The table lists the longitudinal speed of sound, effective hole mass and mean nearest-neighbour distance of 8 crystals of space group Pmm2. The values were calculated with PBE in VASP. The mean atomic mass depends only on the formula. The calculations do not affect it.

| crystal | longitudinal speed of sound (km/s) | hole mass (mₑ) | mean nearest-neighbour distance (Å) | mean atomic mass (u) |
|---|---|---|---|---|
| Al2SbAs | 5.10 | 0.29 | 2.5488 | 62.7 |
| MgHgTeSe | 3.17 | 0.13 | 2.6998 | 107.9 |
| Al5GaAsP5 | 7.07 | 0.33 | 2.3901 | 36.2 |
| MgPbSeS | 3.47 | 0.34 | 2.6705 | 85.6 |
| ZnCd3Te2SeS | 3.52 | 0.15 | 2.6023 | 96.1 |
| Al3InSb2P2 | 5.10 | 0.17 | 2.5176 | 62.7 |
| Ba2Li2AsP | 4.06 | 0.18 | 2.8505 | 65.7 |
| Al4SbAsP2 | 6.13 | 0.37 | 2.4534 | 45.8 |

The longitudinal speed of sound ranges from 3.17 km/s for MgHgTeSe to 7.07 km/s for Al5GaAsP5. The table shows a tendency. The higher the longitudinal speed of sound, the lower the mean atomic mass, in most cases.

Compare ZnCd3Te2SeS and MgPbSeS. The longitudinal speed of sound is 3.52 km/s for ZnCd3Te2SeS and 3.47 km/s for MgPbSeS. The mean atomic mass is 96.1 u for ZnCd3Te2SeS and 85.6 u for MgPbSeS. So ZnCd3Te2SeS has the higher longitudinal speed of sound but the higher mean atomic mass. The 4 crystals that contain aluminium have a mean longitudinal speed of sound of 5.85 km/s. The others have a mean of 3.55 km/s.